### Density of states near the Fermi level and maximum atomic spin moment for a set of crystals of space group R-3m

For 8 crystals of space group R-3m, the density of states near the Fermi level and maximum atomic spin moment were calculated with r2SCAN, using GPAW 26.7.0. The values are collected below. The mean atomic mass is not a calculated result. It follows directly from the formula.

```
crystal     DOS within 0.2 eV of the Fermi level (states/eV per atom)  max. spin moment of an atom (μB)  mean atomic mass (u)
FeRuBi2O6                                                       0.284                              3.95                 67.09
MnPtO2                                                          0.447                              3.73                 70.50
InFe6Si                                                         0.564                              2.69                 59.75
AlFe6Si                                                         0.838                              2.61                 48.77
HfCrC2                                                          0.424                              2.12                 63.63
TiAl3Co3Mo                                                      0.673                              1.67                 50.20
TiAl3Co3W                                                       0.644                              1.66                 61.18
NaNiO2                                                          0.530                              0.97                 28.42
```

The largest maximum atomic spin moment in the set belongs to FeRuBi2O6 at 3.95 μB, the smallest to NaNiO2 at 0.97 μB. In most cases a crystal whose maximum atomic spin moment is larger than another's also has a mean atomic mass that is higher. AlFe6Si and TiAl3Co3W go the other way. Although the maximum atomic spin moment of AlFe6Si is larger (2.61 μB versus 1.66 μB), its mean atomic mass of 48.77 u is lower than the 61.18 u found for TiAl3Co3W. The mean maximum atomic spin moment is 3.08 μB for the 3 crystals that contain iron and 2.03 μB for those that do not.